For 7 films that contain gold, the surface energy, work function and density of states near the Fermi level given here come from PBEsol calculations run in GPAW 26.7.0.

```
crystal        crystal structure    film  surface energy (J/m²)  work function (eV)  DOS within 0.2 eV of the Fermi level (states/eV per atom)
LiAuAsCl(010)               Pmmn  11.9 Å                    0.5               4.843                                                      0.230
Mn2Au5(100)                 C2/m  13.5 Å                    1.5               4.751                                                      0.392
Cu2AuSn(100)                Ama2   6.5 Å                    1.0               4.648                                                      0.395
Ti2CuAu(110)                P4mm   9.0 Å                    1.9               4.488                                                      0.845
AuSnBi(11-20)               P3m1   6.3 Å                    0.6               4.330                                                      0.523
AuPdSn8(010)                C222  11.6 Å                    0.5               4.103                                                      0.452
LiInCuAu(110)              F-43m   4.4 Å                    0.9               3.800                                                      0.544
```

Ti2CuAu(110) has the highest density of states near the Fermi level in the table (0.845 states/eV per atom), and LiAuAsCl(010) has the lowest density of states near the Fermi level (0.230 states/eV per atom). The work function tends to run against the density of states near the Fermi level: a higher density of states near the Fermi level usually comes with a smaller work function.

Compare Ti2CuAu(110) with AuPdSn8(010): the density of states near the Fermi level is 0.845 states/eV per atom against 0.452 states/eV per atom, while the work function is 4.488 eV against 4.103 eV, so the work function of Ti2CuAu(110) is larger despite its higher density of states near the Fermi level. For the 3 crystals that contain copper, the mean density of states near the Fermi level comes to 0.595 states/eV per atom, while the other crystals give 0.399 states/eV per atom.